**Crystals that contain selenium: minimum direct gaps**

This table holds minimum direct gaps of 7 crystals that contain selenium. None of it is measured. I calculated everything with HSE06+D3(BJ) in VASP. The structures were relaxed beforehand with PBEsol. The mean atomic mass is not computed. I derived it from the formula.

| crystal | mean atomic mass (u) | minimum direct gap (eV) |
|---|---|---|
| Na2Se (antifluorite) | 41.7 | 3.03 |
| CdHgTeSe (R3m) | 129.9 | 0.17 |
| Na3BiSe4 (I-43m) | 74.2 | 0.68 |
| Na3AsSe4 (I-43m) | 57.5 | 1.35 |
| Na3PSe4 (I-43m) | 52.0 | 1.99 |
| Zn2TeSe (Pmn2_1) | 84.3 | 1.87 |
| Na3SbSe4 (I-43m) | 63.3 | 1.82 |

The minimum direct gap is largest for Na2Se, with 3.03 eV, and smallest for CdHgTeSe, with 0.17 eV. Where the mean atomic mass is higher, the minimum direct gap is mostly smaller. Compare Zn2TeSe and Na3AsSe4. The mean atomic mass of Zn2TeSe is higher (84.3 u against 57.5 u), but its minimum direct gap, 1.87 eV, is larger than that of Na3AsSe4, 1.35 eV. In the series Na3PSe4 1.99 eV, Na3AsSe4 1.35 eV, Na3SbSe4 1.82 eV, Na3BiSe4 0.68 eV, one element steps down its group, but the minimum direct gap does not move in one direction.